Calculated formation energy and mean nearest-neighbour distance for crystals that contain sulfur

Each row gives one of 6 crystals that contain sulfur, with the formation energy and mean nearest-neighbour distance calculated with r2SCAN+D3(BJ) in GPAW.

| crystal | formation energy (eV/atom) | mean nearest-neighbour distance (Å) |
|---|---|---|
| Pt4Se7S (Pm) | -0.4458 | 2.4742 |
| Sn2TeSe2S (Pm) | -0.3849 | 2.6828 |
| ReMoSe2S2 (P-6m2) | -0.5994 | 2.4518 |
| Zn2CdS3 (P3m1) | -0.9465 | 2.3458 |
| TaNbW2Se4S4 (Pm) | -0.9629 | 2.4593 |
| W4TeSe3S4 (Pm) | -0.7331 | 2.4609 |

At 2.6828 Å, the mean nearest-neighbour distance of Sn2TeSe2S is the largest in the table. That of Zn2CdS3, at 2.3458 Å, is the smallest. The mean nearest-neighbour distance and the formation energy mostly rise together across the table.

One exception is TaNbW2Se4S4. It has a larger mean nearest-neighbour distance than ReMoSe2S2, 2.4593 Å against 2.4518 Å, but a lower formation energy, -0.9629 eV/atom against -0.5994 eV/atom. For ReMoSe2S2 and TaNbW2Se4S4, the mean nearest-neighbour distance is close, at 2.4518 Å and 2.4593 Å. The formation energy, at -0.5994 eV/atom and -0.9629 eV/atom, is not.